A computational survey of maximum zone-centre phonon frequency without LO shift, elastic constant C11 and elastic constant C33 in crystals that contain zinc

Calculated values of the maximum zone-centre phonon frequency without LO shift, elastic constant C11 and elastic constant C33 are presented for 8 crystals that contain zinc. The calculations were carried out with LAMMPS at the Stillinger-Weber level.

```
crystal,structure,"max. phonon at Γ, no LO shift (cm⁻¹)",C11 (GPa),C33 (GPa)
HgZnTe2,P6_3mc,265.8,77.63,69
Zn2CdTe3,P6_3mc,270.8,84.48,76
ZnCdHgSe3,P3m1,313.6,100.68,89
Zn5CdTe5Se,P3m1,298.7,80.39,91
Zn4CdTe2Se3,R3m,320.0,118.98,95
Zn3Hg3Se5S,P3m1,417.0,100.52,101
Zn8TeSe7,R3m,332.4,129.11,101
Zn7Se2S5,R3m,465.8,123.35,128
```

On the whole, the data show a positive tendency, with a higher elastic constant C33 mostly found alongside a higher maximum zone-centre phonon frequency without LO shift. One exception is ZnCdHgSe3 relative to Zn5CdTe5Se. The maximum zone-centre phonon frequency without LO shift is 313.6 cm⁻¹ for ZnCdHgSe3 and 298.7 cm⁻¹ for Zn5CdTe5Se, but the elastic constant C33 of ZnCdHgSe3, 89 GPa, is lower than the 91 GPa of Zn5CdTe5Se. The 5 crystals that contain tellurium have a mean elastic constant C33 of 86 GPa, compared with 106 GPa for the remainder. These calculations give no indication of whether each crystal can be synthesised, and some of them have so far been proposed only on paper.